### Results for crystals of space group R-3m: volume per atom, density and minimum direct gap

We calculated the volume per atom, density and minimum direct gap of 9 crystals of space group R-3m with r2SCAN, using VASP. The values are collected below.

| crystal | volume per atom (Å³) | density (g/cm³) | minimum direct gap (eV) |
|---|---|---|---|
| CaP2C | 27.03 | 1.8 | 1.05 |
| WGeO4 | 27.68 | 3.2 | 2.51 |
| SnCN2 | 16.21 | 4.1 | 1.72 |
| CdSn3S4 | 23.43 | 5.3 | 0.16 |
| MgCdSe2 | 21.79 | 5.6 | 1.35 |
| Ge5Te3Se2 | 24.76 | 6.1 | 0.22 |
| BaHgO2 | 23.92 | 6.4 | 3.08 |
| LuSiO | 16.30 | 7.4 | 1.27 |
| Pb5Se3S2 | 28.08 | 7.9 | 0.64 |

The minimum direct gap varies without a clear pattern when the crystals are ordered by volume per atom. With a volume per atom of 27.68 Å³ for WGeO4 and 28.08 Å³ for Pb5Se3S2, the two are close in volume per atom, yet their minimum direct gaps differ clearly: 2.51 eV against 0.64 eV.